Below are 9 films that contain selenium with their surface energy and mean nearest-neighbour distance, all computed at the PET-OMat-S level using UPET.

| crystal | crystal structure | film | surface energy (J/m²) | mean nearest-neighbour distance (Å) |
|---|---|---|---|---|
| ZnSe(10-10) | wurtzite | 13.8 Å | 0.3 | 2.443 |
| CdHgSeS(11-20) | R3m | 8.5 Å | 0.2 | 2.545 |
| Cd2SeS(100) | P4/nmm | 10.0 Å | 0.5 | 2.590 |
| InHgPSe(11-20) | R3m | 6.3 Å | 0.4 | 2.551 |
| Pb5TeSe4(11-20) | R-3m | 6.5 Å | 0.5 | 2.887 |
| BiSbSe3(100) | Pnma | 5.8 Å | 0.0 | 2.714 |
| GeSe2(100) | Fdd2 | 6.9 Å | 0.3 | 2.350 |
| Sc2Ge2Te4Se(010) | Cm | 8.6 Å | 0.2 | 2.731 |
| MgCd3Se2S2(010) | Cm | 8.4 Å | 0.3 | 2.512 |

For these crystals, knowing the mean nearest-neighbour distance says little about the surface energy. The largest mean nearest-neighbour distance in the table belongs to Pb5TeSe4(11-20) (2.887 Å), the smallest to GeSe2(100) (2.350 Å).